For 13 films with (100) faces that contain tin I computed the mean nearest-neighbour distance, work function, density of states near the Fermi level and surface energy with r2SCAN in the unnamed plane-wave code. The table gives the results.

```
crystal         crystal structure    film  mean nearest-neighbour distance (Å)  work function (eV)  DOS within 0.2 eV of the Fermi level (states/eV per atom)  surface energy (J/m²)
La2Ni2Sn(100)              P4/mbm   3.7 Å                                 2.51                 2.3                                                      0.919                   1.06
LaGeSn(100)                 I-4m2   8.7 Å                                 2.82                 3.1                                                      0.318                   0.71
LaNi2SiSn(100)               I4mm   6.4 Å                                 2.42                 3.6                                                      0.737                   1.33
InSnBi(100)                  I4mm   3.6 Å                                 3.09                 4.0                                                      0.521                   0.32
AuSn2(100)                   Pbca  10.4 Å                                 2.78                 4.4                                                      0.435                   0.63
AuPdSn8(100)                 C222   9.9 Å                                 2.74                 4.4                                                      0.356                   0.59
RuSn2(100)                 I4/mcm  15.9 Å                                 2.71                 4.4                                                      0.675                   1.15
NiRuSiSn(100)              Pmn2_1   5.5 Å                                 2.34                 4.5                                                      0.542                   1.79
GeSn2C(100)                Pmn2_1   5.8 Å                                 2.29                 4.5                                                      0.616                   0.99
CuAg2Sn(100)               Pmn2_1   9.2 Å                                 2.76                 4.5                                                      0.229                   0.71
Au9HgSn2(100)                  C2   8.7 Å                                 2.72                 4.6                                                      0.280                   0.49
Ni3Sn(100)                   Pmmn   4.2 Å                                 2.49                 4.7                                                      1.434                   1.52
Cu2SnTe3(100)                Imm2   6.5 Å                                 2.56                 4.9                                                      0.378                   0.37
```

- Broadly, the density of states near the Fermi level rises with the surface energy across the table, though not in every case.
- Compared with InSnBi(100), CuAg2Sn(100) has a higher surface energy (0.71 J/m² against 0.32 J/m²) and still a density of states near the Fermi level that is lower (0.229 states/eV per atom against 0.521 states/eV per atom).
- I find a further exception in La2Ni2Sn(100) and NiRuSiSn(100). For La2Ni2Sn(100) I get a surface energy of 1.06 J/m² and a density of states near the Fermi level of 0.919 states/eV per atom, whereas NiRuSiSn(100), with the higher surface energy of 1.79 J/m², has a density of states near the Fermi level of 0.542 states/eV per atom, which is lower.